This table covers 9 point defects in crystals that contain zinc. For each crystal it gives change in volume per atom and distance to the site's neighbours, as calculated with SevenNet-l3i5+D3(BJ) in SevenNet 0.13.0.

```
crystal	crystal structure	defect	change in volume (%)	mean distance to neighbours (Å)
Zn3CdO4	Pm	Al-doped, cell of 32 atoms	-2.86	1.80
MgZn3O4	I222	N-doped, −1.5% biaxial strain in the (100) plane, cell of 32 atoms	0.02	1.96
ZnCdO2	P3m1	16.7% In	-0.01	2.15
MgZnSe2	Cm	Al-doped, +0.8% biaxial strain in the (10-10) plane, cell of 32 atoms	0.07	2.44
Zn2TeS	R3m	12.5% Ga	1.93	2.53
ZnCdTeSe	Pmm2	25% Bi	4.11	2.76
Zn2TeSe	P3m1	I-doped, cell of 36 atoms	0.27	2.76
ZnTe	zinc blende	12.5% Cd	2.64	2.78
ZnCd2Te3	P3m1	Mg-doped, cell of 24 atoms	1.29	2.79
```

Of the crystals in the table, Mg-doped ZnCd2Te3 has the largest distance to the site's neighbours, at 2.79 Å. The smallest distance to the site's neighbours belongs to Al-doped Zn3CdO4, at 1.80 Å. A larger distance to the site's neighbours mostly goes with a larger change in volume per atom. This is a tendency, not a strict rule. Compare Mg-doped ZnCd2Te3 with ZnCdTeSe with 25% Bi. The distance to the site's neighbours of Mg-doped ZnCd2Te3 is larger: 2.79 Å against 2.76 Å. The change in volume per atom of Mg-doped ZnCd2Te3 is smaller: 1.29 % against 4.11 %. For ZnCdTeSe with 25% Bi the distance to the site's neighbours is 2.76 Å, close to the 2.79 Å of Mg-doped ZnCd2Te3. The change in volume per atom of ZnCdTeSe with 25% Bi, 4.11 %, differs clearly from the 1.29 % of Mg-doped ZnCd2Te3.